# Films that contain silicon: ionisation energy, minimum direct gap and electron affinity from calculation

GPAW calculations at the HSE06@PBE level supplied the ionisation energy, minimum direct gap and electron affinity of the 14 films that contain silicon collected here. The atomic positions and cell shapes were taken from PBEsol relaxations done beforehand.

| crystal | crystal structure | film | ionisation energy (eV) | minimum direct gap (eV) | electron affinity (eV) |
|---|---|---|---|---|---|
| Si3Ge2Sn(010) | Imm2 | 6.0 Å, H-capped | 4.874 | 1.7 | 3.125 |
| Si5Sn(010) | Imm2 | 5.9 Å, H-capped | 4.685 | 1.8 | 2.887 |
| Si2Sn(11-20) | P3m1 | 4.1 Å, H-capped | 5.396 | 2.7 | 2.717 |
| Si3Ge(11-20) | R3m | 3.9 Å, H-capped | 5.459 | 2.8 | 2.612 |
| SnSiO4(010) | Cmmm | 6.4 Å | 8.868 | 3.4 | 5.541 |
| SiGeN2O(010) | Cc | 8.5 Å | 7.475 | 3.8 | 3.707 |
| Si2CN4(010) | P2_1/m | 5.5 Å | 6.947 | 3.9 | 3.113 |
| SiO2(100) | P4_12_12 | 10.1 Å | 8.380 | 4.2 | 4.184 |
| NaSi2N3(110) | Cmc2_1 | 4.8 Å | 5.092 | 4.2 | 1.177 |
| SiC(11-20) | wurtzite | 6.2 Å, H-capped | 5.933 | 4.4 | 1.515 |
| Ga2SiGeO7(010) | Cm | 8.2 Å | 9.072 | 4.8 | 4.428 |
| Al2SiGeO7(010) | Cm | 7.8 Å | 8.770 | 4.8 | 4.026 |
| MgSiO3(100) | C2/m | 15.5 Å | 7.933 | 5.1 | 2.830 |
| ZrSiO4(110) | I4_1/amd | 7.0 Å | 9.059 | 6.2 | 2.840 |

- A larger minimum direct gap generally goes with a higher ionisation energy here, although individual crystals may not follow it.
- One pair that goes against it is SiC(11-20) and SnSiO4(010). Although SiC(11-20) has the larger minimum direct gap, 4.4 eV compared with 3.4 eV, its ionisation energy of 5.933 eV is lower than the 8.868 eV of SnSiO4(010).
- The 4 crystals that contain tin have a mean minimum direct gap of 2.4 eV, against 4.4 eV for the rest.